## Results for arsenic interstitials: maximum shift of a host atom and defect formation energy

Here we report calculated maximum shift of a host atom and defect formation energy for 18 arsenic interstitials. All values come from PET-OMat-S calculations run in UPET 0.3.1.

| crystal | crystal structure | defect | max. shift of a host atom (Å) | defect formation energy (eV) |
|---|---|---|---|---|
| Sr2As | I4/mmm | As interstitial, cell of 31 atoms | 1.2 | -0.911 |
| ScAlInAs3 | P3m1 | As interstitial, cell of 25 atoms | 0.8 | 1.278 |
| MgSnAs2 | I-42d | As interstitial, cell of 33 atoms | 1.4 | 1.736 |
| In3SbAs2 | P3m1 | As interstitial, cell of 25 atoms | 2.4 | 1.869 |
| NaMgAs | P4/nmm | As interstitial, −2.4% biaxial strain in the (001) plane, cell of 25 atoms | 0.9 | 1.933 |
| Al2Ga4SbAs5 | P3m1 | As interstitial, cell of 37 atoms | 1.7 | 2.025 |
| GaIn2SbAs2 | P3m1 | As interstitial, cell of 37 atoms | 0.9 | 2.027 |
| Al3Ga2Sb2As3 | R3m | As interstitial, cell of 31 atoms | 1.5 | 2.171 |
| In6SbAs2P3 | Cm | As interstitial, cell of 25 atoms | 0.9 | 2.426 |
| AlGa4InAs6 | P3m1 | As interstitial, cell of 37 atoms | 1.4 | 2.442 |
| Al4SbAs2P | Pm | As interstitial, cell of 33 atoms | 0.9 | 2.465 |
| Ga3InAs4 | P-43m | As interstitial, cell of 33 atoms | 1.3 | 2.584 |
| Al6SbAs5 | P3m1 | As interstitial, cell of 37 atoms | 0.9 | 2.590 |
| Al2Ga5As7 | R3m | As interstitial, cell of 43 atoms | 1.2 | 2.921 |
| Ga3As2P | P3m1 | As interstitial, cell of 37 atoms | 1.4 | 3.130 |
| Al3B3AsP5 | Pmm2 | As interstitial, cell of 25 atoms | 1.6 | 3.309 |
| AlAs | wurtzite | As interstitial, cell of 37 atoms | 1.4 | 3.841 |
| Ti4As3 | I-43d | As interstitial, cell of 29 atoms | 0.8 | 4.593 |

The defect formation energy is highest for the As interstitial in Ti4As3 (4.593 eV) and lowest for the As interstitial in Sr2As (-0.911 eV). We find no clear relation between the maximum shift of a host atom and the defect formation energy in this table.